Below are 10 point defects in crystals that contain calcium. Their distance to the site's neighbours, maximum gap near the Fermi level and change in volume per atom were calculated with PBE. The program was CP2K.

| crystal | crystal structure | defect | mean distance to neighbours (Å) | max. gap near the Fermi level (eV) | change in volume (%) |
|---|---|---|---|---|---|
| Ca4P2O | Fmmm | N-doped, +1.5% biaxial strain in the (110) plane, cell of 35 atoms | 2.2623 | 1.279 | 0.6 |
| CaF2 | I4/mmm | Lu-doped, +1% biaxial strain in the (001) plane, cell of 24 atoms | 2.2894 | 6.533 | 1.0 |
| Sr2CaO3 | P-3m1 | 8.33% N, −2.4% biaxial strain in the (0001) plane | 2.5407 | 2.397 | 0.7 |
| SrCaTi2O6 | I-42m | 16.7% Cl | 2.5726 | 2.208 | 18.6 |
| SrCaH4 | P4/mmm | 12.5% O | 2.6582 | 1.465 | 0.7 |
| Ca2AsCl | P3m1 | Sc-doped, +1.5% biaxial strain in the (0001) plane, cell of 36 atoms | 2.8664 | 1.688 | −0.5 |
| CaSnO3 | cubic perovskite | Sr-doped, cell of 40 atoms | 2.9151 | 0.847 | 0.5 |
| Ca4Te3Se | Pm-3m | Pb-doped, cell of 32 atoms | 3.2086 | 1.795 | 0.7 |
| CsCaYTe3 | Cmcm | Bi-doped, cell of 36 atoms | 3.2453 | 1.025 | 0.6 |
| Ca3SbAs | Pmm2 | 5.56% La, −1% biaxial strain in the (001) plane | 3.3394 | 0.574 | 0.1 |

Lu-doped CaF2 has the largest maximum gap near the Fermi level, with 6.533 eV. Ca3SbAs with 5.56% La has the smallest, with 0.574 eV. The maximum gap near the Fermi level and the change in volume per atom tend to rise together. There may be exceptions. An exception is Sc-doped Ca2AsCl. Its maximum gap near the Fermi level of 1.688 eV is larger than the 1.025 eV of Bi-doped CsCaYTe3. Its change in volume per atom of −0.5 % is smaller than the 0.6 % of Bi-doped CsCaYTe3.